Table of formation energy, density and band gap for crystals that contain oxygen

For 13 crystals that contain oxygen, the formation energy, density and band gap were calculated with PBE+D3(BJ), using CP2K, and the results are collected in the table.

| crystal | structure | formation energy (eV/atom) | density (g/cm³) | band gap (eV) |
|---|---|---|---|---|
| CaCuSnO4 | I4mm | −1.535 | 5.6 | 0.00 |
| GaAuO2 | P4mm | −0.359 | 9.4 | 0.00 |
| SnPbTeO2 | I4mm | −0.866 | 8.1 | 0.00 |
| InAg7O4 | P2/m | −0.081 | 7.1 | 0.22 |
| HgBiO2 | C2/m | −0.737 | 9.3 | 0.97 |
| KLuSn2O6 | P4/mmm | −1.897 | 6.8 | 0.97 |
| K6IBrO2 | P4/mmm | −1.461 | 2.7 | 0.98 |
| Na2LiN3O6 | Imm2 | −0.911 | 2.1 | 2.22 |
| CsSbH2O4 | P2_1 | −1.183 | 3.7 | 2.67 |
| ZnSiO3 | R-3 | −2.182 | 5.1 | 3.72 |
| CsPH2O4 | P2_1 | −1.862 | 3.2 | 5.20 |
| AlHO2 | Cmc2_1 | −2.357 | 3.1 | 5.53 |
| AlH3O3 | P2_12_12_1 | −1.792 | 2.8 | 5.89 |

No crystal here exceeds GaAuO2 in density, which reaches 9.4 g/cm³, and none falls below Na2LiN3O6, which comes to 2.1 g/cm³. The band gap and the density move mostly in opposite directions: a larger band gap usually goes with a lower density. The tendency does not hold for HgBiO2 compared with CaCuSnO4. With 0.97 eV its band gap is larger than the 0.00 eV of CaCuSnO4, while its density of 9.3 g/cm³ is higher than 5.6 g/cm³. The comparison of ZnSiO3 with K6IBrO2 shows yet another exception of the same kind. With 3.72 eV, ZnSiO3 has the larger band gap (against 0.98 eV for K6IBrO2), and still its density, 5.1 g/cm³, is higher than the 2.7 g/cm³ obtained for K6IBrO2. KLuSn2O6 and K6IBrO2 sit almost level in band gap (0.97 eV and 0.98 eV), while their density values, 6.8 g/cm³ and 2.7 g/cm³, are well apart. Averaged over the 4 crystals that contain hydrogen, the density is 3.2 g/cm³, and over the remaining ones it is 6.2 g/cm³.